# Change in volume per atom and distance to the site's neighbours for point defects in crystals that contain cobalt

This table holds 13 point defects in crystals that contain cobalt. Its columns give the change in volume per atom and distance to the site's neighbours. All values came from SevenNet-0 calculations in SevenNet 0.13.0.

| crystal | crystal structure | defect | change in volume (%) | mean distance to neighbours (Å) |
|---|---|---|---|---|
| Fe5Co2Ni2Pt | P4mm | 5% Au | 2.100 | 2.6201 |
| TaCo6W | P-6m2 | 5.56% Pt | 2.291 | 2.6197 |
| TaNbCo3Cu3 | P-6m2 | 16.7% Mn | -0.142 | 2.6011 |
| Fe2CoPd | P4/mmm | 12.5% Cu | 0.821 | 2.5876 |
| Ta2Co | I4/mcm | 12.5% Fe, −1% biaxial strain in the (001) plane | 0.025 | 2.5746 |
| Co2NiCu | Pmm2 | 12.5% Pt | 0.793 | 2.5571 |
| Al4Co | R-3m | 14.3% Mn | 0.323 | 2.5541 |
| FeCo2Ni | P4/mmm | 25% Zn | 2.564 | 2.5495 |
| Fe9Co7 | Pm-3m | Zn-doped, cell of 32 atoms | 0.998 | 2.5133 |
| Co9S8 | Fm-3m | Ga-doped, cell of 34 atoms | 1.604 | 2.4373 |
| HfCoNiSi2 | I-4m2 | Ga-doped, cell of 25 atoms | 1.690 | 2.4233 |
| Co2NiS4 | spinel | 6.25% As | 0.917 | 2.3696 |
| CoCO3 | R-3c | 12.5% Cu | -0.544 | 2.1229 |

The distance to the site's neighbours was largest for Fe5Co2Ni2Pt with 5% Au (2.6201 Å) and smallest for CoCO3 with 12.5% Cu (2.1229 Å). We looked for a link between distance to the site's neighbours and change in volume per atom. The table showed none that was clear. Compare Co2NiCu with 12.5% Pt with FeCo2Ni with 25% Zn. Their distance to the site's neighbours values were close, 2.5571 Å and 2.5495 Å. Their change in volume per atom values, 0.793 % and 2.564 %, were clearly apart.